Minimum direct gap and mean nearest-neighbour distance for a set of films that contain oxygen

Calculations with r2SCAN+D4, carried out in the unnamed plane-wave code, yielded the minimum direct gap and mean nearest-neighbour distance of the 10 films that contain oxygen shown in the table.

| crystal | crystal structure | film | minimum direct gap (eV) | mean nearest-neighbour distance (Å) |
|---|---|---|---|---|
| Ba2Cu2O3(100) | C2/m | 19.4 Å | 2.26 | 1.981 |
| LaBiTeO2(100) | I4mm | 4.0 Å | 1.92 | 2.347 |
| Th2CeO6(001) | Immm | 5.8 Å | 1.78 | 2.326 |
| Sr3SiO(001) | Pnma | 3.5 Å | 0.26 | 2.573 |
| SiO2(101) | P4_12_12 | 12.3 Å | 6.61 | 1.611 |
| Zn2GaNO2(100) | Cmc2_1 | 4.8 Å | 2.05 | 1.895 |
| MgO(11-20) | wurtzite | 8.3 Å | 3.73 | 1.927 |
| ZnCdO2(110) | P4/mmm | 6.8 Å | 1.99 | 2.156 |
| Ga2O3(11-20) | R-3 | 7.6 Å | 2.82 | 1.835 |
| Sr3Al2O6(101) | I4/mmm | 7.4 Å | 3.62 | 2.012 |

Values of minimum direct gap extend from 0.26 eV, calculated for Sr3SiO(001), up to 6.61 eV, calculated for SiO2(101). Crystals with a larger minimum direct gap tend to have a smaller mean nearest-neighbour distance. One departure is seen for Sr3Al2O6(101), whose minimum direct gap of 3.62 eV is larger than the 2.05 eV of Zn2GaNO2(100), while its mean nearest-neighbour distance of 2.012 Å is larger than the 1.895 Å of Zn2GaNO2(100). A further exception is formed by MgO(11-20) and Ga2O3(11-20): MgO(11-20) has the larger minimum direct gap of the two (3.73 eV against 2.82 eV), yet its mean nearest-neighbour distance is larger than that of Ga2O3(11-20) (1.927 Å against 1.835 Å).